We calculated the lattice parameter a and density of 8 crystals of space group P6_3/mmc that contain boron with PET-OMat-S in UPET, and the table summarizes the results.

| crystal | a (Å) | density (g/cm³) |
|---|---|---|
| LiB | 4.0196 | 1.4 |
| Ir5B4 | 3.5262 | 16.4 |
| Ru2B3 | 2.9123 | 8.2 |
| WB2 | 3.0170 | 12.3 |
| Nb2BS | 3.3738 | 6.6 |
| Ti2SnB | 3.2655 | 5.8 |
| Au2B3 | 3.0388 | 11.8 |
| Pt5B4 | 3.6201 | 15.9 |

We see no clear trend connecting the lattice parameter a to the density here.